Calculated distance to the site's neighbours and change in volume per atom of point defects in crystals that contain zinc

For 18 point defects in crystals that contain zinc we give the distance to the site's neighbours and change in volume per atom. All values were computed with PBEsol using the unnamed code.

```
crystal      crystal structure                      defect  mean distance to neighbours (Å)  change in volume (%)
BaZn2P2                 I4/mmm                      25% Ga                            2.453                 1.436
Mg2ZnCdSe4               I-42m   S-doped, cell of 32 atoms                            2.457                -0.906
ZnO                   wurtzite                      25% Te                            2.661                 9.619
ZnHg2Te3                    C2  Ag-doped, cell of 24 atoms                            2.701                -1.778
ZnSnP2                   I-42d                      25% Te                            2.824                 3.401
Cu2ZnSnSe4                 I-4  Co-doped, cell of 40 atoms                            2.298                -2.582
MgZnCdTe3                 P3m1   I-doped, cell of 36 atoms                            2.989                 1.426
La2Zn17                   R-3m  Zr-doped, cell of 38 atoms                            3.216                -2.411
Zn2SeS                    P3m1  Mg-doped, cell of 32 atoms                            2.465                 1.045
ZnAl3C3                    R3m                    14.3% Cd                            2.304                 1.249
ZnAl2O4                 spinel  As-doped, cell of 56 atoms                            2.114                 1.734
ZnTe                  wurtzite                      25% Fe                            2.582                -1.764
Zn3Cd2Te2S3                R3m  Sb-doped, cell of 40 atoms                            2.609                -0.249
ZnS                     P6_3mc   W-doped, cell of 48 atoms                            2.307                 0.422
ZnSb                      Pbca                    12.5% Ga                            2.770                 1.311
ZnIn2SnAs4               I-42m  Cd-doped, cell of 32 atoms                            2.607                 1.420
ZnCu2GeTe4                 I-4  In-doped, cell of 40 atoms                            2.780                 0.443
Zn3N2                     Ia-3  Ga-doped, cell of 40 atoms                            1.995                 0.677
```

The distance to the site's neighbours does not follow the change in volume per atom in any evident way in these data. A similar change in volume per atom need not mean a similar distance to the site's neighbours: BaZn2P2 with 25% Ga and I-doped MgZnCdTe3 have changes in volume per atom of 1.436 % and 1.426 % but distances to the site's neighbours of 2.453 Å and 2.989 Å. Zr-doped La2Zn17 has the largest distance to the site's neighbours in the table (3.216 Å) and Ga-doped Zn3N2 the smallest (1.995 Å).